Using PBEsol in VASP, we computed the estimated Vickers hardness and longitudinal speed of sound of 7 crystals of space group P31m. The table summarizes these results.

```json
[
  {"crystal": "Al5GaP2N4", "estimated Vickers hardness (GPa)": 11.19, "longitudinal speed of sound (km/s)": 8.46},
  {"crystal": "Al2GaIn3Sb6", "estimated Vickers hardness (GPa)": 3.58, "longitudinal speed of sound (km/s)": 3.87},
  {"crystal": "Al3Ga3Sb2As3P", "estimated Vickers hardness (GPa)": 5.64, "longitudinal speed of sound (km/s)": 5.07},
  {"crystal": "Al6As5N", "estimated Vickers hardness (GPa)": 6.49, "longitudinal speed of sound (km/s)": 6.12},
  {"crystal": "Al6SbAs3P2", "estimated Vickers hardness (GPa)": 5.70, "longitudinal speed of sound (km/s)": 6.00},
  {"crystal": "In6As5N", "estimated Vickers hardness (GPa)": 4.07, "longitudinal speed of sound (km/s)": 4.13},
  {"crystal": "Ga6As5N", "estimated Vickers hardness (GPa)": 6.96, "longitudinal speed of sound (km/s)": 5.07}
]
```

We observe a positive trend between the longitudinal speed of sound and the estimated Vickers hardness. Exceptions may occur. Al6SbAs3P2 and Ga6As5N run against this trend. Al6SbAs3P2 has the higher longitudinal speed of sound (6.00 km/s against 5.07 km/s). Yet its estimated Vickers hardness is lower (5.70 GPa against 6.96 GPa).